Below are defect formation energy and density of states near the Fermi level of 11 point defects in crystals that contain tin, calculated with r2SCAN using VASP.

```
crystal     crystal structure                                                                   defect  defect formation energy (eV)  DOS within 0.4 eV of the Fermi level (states/eV per atom)
GeSn2Te4                 C2/m                                        Kr interstitial, cell of 36 atoms                           2.5                                                      0.401
InNi3Sn2               P6/mmm                                             In vacancy, cell of 35 atoms                           2.4                                                      0.467
In3Cu8Sn                  R3m                                         N interstitial, cell of 37 atoms                           2.3                                                      0.246
Si5Sn                    P3m1                                         H interstitial, cell of 37 atoms                           1.6                                                      0.173
Ni4CuAuSn2               R-3m  Au-on-Ni antisite (next to 1 Au, 3 Cu, 6 Ni and 4 Sn), cell of 32 atoms                           0.8                                                      0.465
CuSn                NiAs type                                             Cu vacancy, cell of 31 atoms                           0.5                                                      0.298
CuAg11Sn4                Fmm2                               Ag vacancy (site 4 of 5), cell of 31 atoms                           0.3                                                      0.278
Si5Sn3                   P3m1                     Sn vacancy (next to 1 Si and 3 Sn), cell of 31 atoms                           0.2                                                      0.228
Sn4TeSe2S5                 Cm                         Se-on-S antisite (site 3 of 4), cell of 24 atoms                           0.2                                                      0.091
Si3Ge3Sn2                  Pm                        Ge-on-Sn antisite (site 1 of 2), cell of 32 atoms                          −0.3                                                      0.054
Si4Ge2SnC3               P3m1                         C-on-Ge antisite (site 1 of 2), cell of 30 atoms                          −1.1                                                      0.101
```

Crystals with a higher density of states near the Fermi level mostly have a higher defect formation energy as well. The trend does not hold for the Ag vacancy in CuAg11Sn4 and the H interstitial in Si5Sn. Although the density of states near the Fermi level of the Ag vacancy in CuAg11Sn4 is higher (0.278 states/eV per atom versus 0.173 states/eV per atom), its defect formation energy is lower (0.3 eV versus 1.6 eV). At the top of the range in defect formation energy stands the Kr interstitial in GeSn2Te4 with 2.5 eV. At the bottom stands the C-on-Ge antisite in Si4Ge2SnC3 with −1.1 eV. The mean defect formation energy is 0.1 eV among the 4 crystals that contain silicon and 1.3 eV among the others.